## Calculated density and volume per atom of crystals that contain lead

This table holds calculated values of the density and volume per atom for 7 crystals that contain lead, obtained with PBEsol+D4 in GPAW. We take the mean atomic mass directly from the formula rather than from the calculations.

\begin{tabular}{lrrr}
\hline
crystal & density (g/cm³) & mean atomic mass (u) & volume per atom (Å³) \\
\hline
HfPbO3 (cubic perovskite) & 10.4 & 87 & 13.9 \\
PbTe (CsCl type) & 9.6 & 167 & 28.8 \\
PbSe (rock salt) & 8.6 & 143 & 27.6 \\
PbTe (rock salt) & 8.6 & 167 & 32.4 \\
BaPbO3 (cubic perovskite) & 8.4 & 79 & 15.5 \\
PbZrO3 (cubic perovskite) & 8.2 & 69 & 14.0 \\
PbZrO3 (Amm2) & 8.1 & 69 & 14.2 \\
\hline
\end{tabular}

The density and the mean atomic mass largely go together: a higher density usually comes with a higher mean atomic mass. HfPbO3 and PbTe (rock salt) go against this tendency: HfPbO3 has the higher density (10.4 g/cm³ against 8.6 g/cm³), yet its mean atomic mass is lower (87 u against 167 u).

The lower density of PbTe (rock salt) compared with HfPbO3 comes entirely from volume. Each atom of PbTe (rock salt) occupies 32.4 Å³, each atom of HfPbO3 only 13.9 Å³, and this outweighs the heavier atoms of PbTe (rock salt). HfPbO3 has the highest density in the table, 10.4 g/cm³, and PbZrO3 (Amm2) has the lowest, 8.1 g/cm³.